For 18 crystals that contain boron, band gaps were calculated with r2SCAN, using GPAW. The table gives the results. Before these calculations, all structures had been relaxed with rev-vdW-DF2. Unlike the other columns, the mean atomic mass needs no calculation. The formula fixes it.

| crystal | structure | mean atomic mass (u) | band gap (eV) |
|---|---|---|---|
| B2SbN | P-6m2 | 39 | 0.00 |
| GaBSb2 | P-6m2 | 81 | 0.00 |
| BSb | P6_3/mmc | 66 | 0.00 |
| InBN2 | P-6m2 | 38 | 0.00 |
| BN | WC type | 12 | 0.00 |
| GaBAsN | P3m1 | 42 | 0.00 |
| Ga2BSbN4 | P-6m2 | 41 | 0.00 |
| B6AsN5 | P-62m | 17 | 1.17 |
| BN | rock salt | 12 | 1.28 |
| Al2B2PN3 | Pmm2 | 19 | 1.49 |
| AlBCO | P3m1 | 16 | 1.64 |
| B6PN5 | R32 | 14 | 2.16 |
| AlB2N3 | Fmm2 | 15 | 2.71 |
| Al3B5N8 | Pmm2 | 15 | 3.15 |
| BN | P6_3/mmc | 12 | 4.09 |
| BN | R3m | 12 | 4.63 |
| BN | P-6m2 | 12 | 4.89 |
| BN | zinc blende | 12 | 4.99 |

Split the table into the 4 crystals that contain antimony and the rest. The mean band gap is 0.00 eV in the first group and 2.30 eV in the second. Crystals with a higher mean atomic mass mostly have a smaller band gap. Against the trend, AlBCO has a higher mean atomic mass than BN (WC type), 16 u against 12 u, and a band gap that is larger, 1.64 eV against 0.00 eV. The same break shows for Al3B5N8 against BN (rock salt). With the higher mean atomic mass, 15 u against 12 u, Al3B5N8 still has a band gap that is larger, 3.15 eV against 1.28 eV.